The following table reports calculated bulk modulus, lattice parameter c, minimum optical phonon frequency and band gap for 6 crystals with the wurtzite structure, obtained with LDA in SIESTA 5.4.2.

```
crystal,bulk modulus (GPa),c (Å),min. optical phonon at Γ (cm⁻¹),band gap (eV)
BN,408.6,4.187,475.2,5.1
AlN,207.7,4.951,238.9,4.6
HgS,82.2,6.518,28.5,0.0
MgS,59.0,6.380,83.8,3.3
HgTe,47.9,7.513,16.9,0.0
InSb,46.7,7.516,29.6,0.0
```

For the majority of entries, a crystal whose band gap is larger than that of another has a smaller lattice parameter c.